### Summary of minimum optical phonon frequency and density for crystals of three elements

The table lists the minimum optical phonon frequency and density of 9 crystals of three elements, calculated with SOGGA in VASP.

```
crystal	min. optical phonon at Γ (cm⁻¹)	density (g/cm³)
Ru2WMo (P4/mmm)	127.41	13.940
TaAgO3 (cubic perovskite)	41.50	9.089
RbTaO3 (cubic perovskite)	-60.28	8.031
CaCuBi (P6_3mc)	72.11	7.627
CaCuBi (Pnma)	43.67	7.587
CaCuBi (half-Heusler)	130.93	7.363
MgCdO2 (P4/nmm)	80.44	6.153
CdGeAs2 (I-42d)	39.61	5.617
CuInS2 (I-42d)	69.78	4.905
```

Of all entries, the minimum optical phonon frequency was highest for CaCuBi (half-Heusler) (130.93 cm⁻¹) and lowest for RbTaO3 (−60.28 cm⁻¹). We saw no clear link between the density and the minimum optical phonon frequency of these crystals. For the crystals that contain oxygen, 3 in all, the mean minimum optical phonon frequency came to 20.55 cm⁻¹. The others averaged 80.59 cm⁻¹. In the phonon table, negative frequencies stood for imaginary ones, which meant that the structure was not stable in this form.